**Crystals that contain copper: band gap and effective electron mass**

Here we turn to 14 crystals that contain copper. Their band gap and effective electron mass, as calculated with LDA in GPAW, are listed in the table that follows.

| crystal | structure | band gap (eV) | electron mass (mₑ) |
|---|---|---|---|
| TaCuO3 | R-3c | 0.772 | 0.57 |
| TaNbCu2O6 | R32 | 0.526 | 0.56 |
| Cu2S | Pn-3m | 1.316 | 0.19 |
| ScGaCu2S4 | I-42m | 1.019 | 0.78 |
| ScCuS2 | P3m1 | 0.690 | 0.62 |
| MgCu2SiS4 | I-42m | 1.741 | 0.24 |
| ScInCu2O4 | C2/m | 1.254 | 0.50 |
| GaCuTe2 | I-42d | 0.434 | 0.04 |
| CuScO2 | R-3m | 2.211 | 0.62 |
| TaNbCu2O6 | R-3 | 0.544 | 0.55 |
| RbCuPb2Cl6 | P4/mmm | 0.968 | 0.43 |
| ZnCu2SiSe4 | I-42m | 0.420 | 0.07 |
| YCuS2O8 | Amm2 | 2.062 | 0.55 |
| NbCuO3 | R-3c | 0.377 | 0.51 |

For these crystals, knowing the band gap tells us little about the effective electron mass, since the two are not clearly related here.